# Calculated minimum optical phonon frequency, volume per atom and maximum zone-centre phonon frequency without LO shift of crystals of space group Pmn2_1

Below are minimum optical phonon frequency, volume per atom and maximum zone-centre phonon frequency without LO shift of 11 crystals of space group Pmn2_1, all computed with r2SCAN using the unnamed code.

```
crystal  min. optical phonon at Γ (cm⁻¹)  volume per atom (Å³)  max. phonon at Γ, no LO shift (cm⁻¹)
InAlSb2                            32.96                  32.1                                306.01
GaAlAs2                            66.32                  22.8                                359.31
SiCN2                             161.78                   8.9                               1188.44
ZnCdTe2                            29.32                  31.8                                173.48
ZnBeSe2                            69.06                  19.8                                534.57
In2PN                              50.41                  20.1                                508.65
Al2PN                             108.47                  14.7                                636.14
HgCdTe2                            17.87                  35.4                                146.49
Ga2PN                              77.73                  15.4                                580.15
ZrTiSi2                           159.75                  16.2                                430.69
CdZnS2                             45.13                  22.3                                322.36
```

The volume per atom spans from 8.9 Å³ for SiCN2 to 35.4 Å³ for HgCdTe2. Broadly, a crystal with a larger volume per atom has a lower maximum zone-centre phonon frequency without LO shift.

An exception: InAlSb2 has the larger volume per atom (32.1 Å³ against 31.8 Å³ for ZnCdTe2) but a higher maximum zone-centre phonon frequency without LO shift (306.01 cm⁻¹ against 173.48 cm⁻¹). Mean volume per atom: 29.8 Å³ for the 3 crystals that contain cadmium, 18.8 Å³ for the others.